# Densities of states near the Fermi level across a set of crystals of three elements

GPAW was used with PBEsol+D3 to calculate densities of states near the Fermi level. The calculations cover 9 crystals of three elements. The table below gives the results. Structure relaxation was done in a separate step with PBE. The mean atomic mass is fixed by the composition. The calculations play no part in it.

\begin{tabular}{lrrr}
\hline
crystal & structure & DOS within 0.2 eV of the Fermi level (states/eV per atom) & mean atomic mass (u) \\
\hline
LiBC5 & Amm2 & 0.022 & 11.11 \\
Ga2PN & P3m1 & 0.082 & 46.11 \\
SrZn2Si2 & Imm2 & 0.250 & 54.91 \\
Mg3Cu3Sb4 & P-43m & 0.455 & 75.06 \\
InCu2Ag & P4/mmm & 0.283 & 87.45 \\
InAlSb2 & Pmm2 & 0.424 & 96.33 \\
Mg3Cu3Bi4 & P-43m & 0.441 & 109.95 \\
SiGe2Pb3 & P3m1 & 0.155 & 132.49 \\
LaHgTe2 & R-3m & 0.665 & 148.68 \\
\hline
\end{tabular}

Sorting by mean atomic mass gives a rough picture of the density of states near the Fermi level. Crystals with a higher mean atomic mass mostly also have a higher density of states near the Fermi level. SiGe2Pb3 and Mg3Cu3Sb4 are an example of an exception. Although the mean atomic mass of SiGe2Pb3 is higher, at 132.49 u against 75.06 u, its density of states near the Fermi level is lower, at 0.155 states/eV per atom against 0.455 states/eV per atom.